This entry collects 11 crystals that contain sulfur. For each one I list the band gap and maximum zone-centre phonon frequency without LO shift, calculated in VASP 6.6.1 at the PBE level.

| crystal | band gap (eV) | max. phonon at Γ, no LO shift (cm⁻¹) |
|---|---|---|
| AgS3 (Im-3m) | 0.00 | 282.53 |
| AgS (zinc blende) | 0.00 | 192.73 |
| CdCuS2 (P-4m2) | 0.00 | 276.16 |
| Zn2Cd2TeS3 (P3m1) | 0.00 | 312.31 |
| Mg2Cd2SeS3 (Cmmm) | 0.00 | 284.24 |
| Hg2TeS (P-4m2) | 0.00 | 194.34 |
| Li2Be2GeS (P4mm) | 0.47 | 524.18 |
| CuBiSCl2 (Cmcm) | 0.65 | 309.50 |
| MgCdTeS (P3m1) | 0.65 | 332.97 |
| TiPbSO2 (P4mm) | 1.09 | 444.48 |
| CdS2 (Pa-3) | 1.15 | 477.45 |

The maximum zone-centre phonon frequency without LO shift runs from 192.73 cm⁻¹ for AgS up to 524.18 cm⁻¹ for Li2Be2GeS. On the whole the band gap goes up with the maximum zone-centre phonon frequency without LO shift, with some exceptions. Compare Li2Be2GeS and TiPbSO2. The maximum zone-centre phonon frequency without LO shift of Li2Be2GeS is higher (524.18 cm⁻¹ against 444.48 cm⁻¹), and still its band gap is smaller (0.47 eV against 1.09 eV).

A caveat: calculations of this kind don't show which of these crystals can be made, and a few exist only in theory.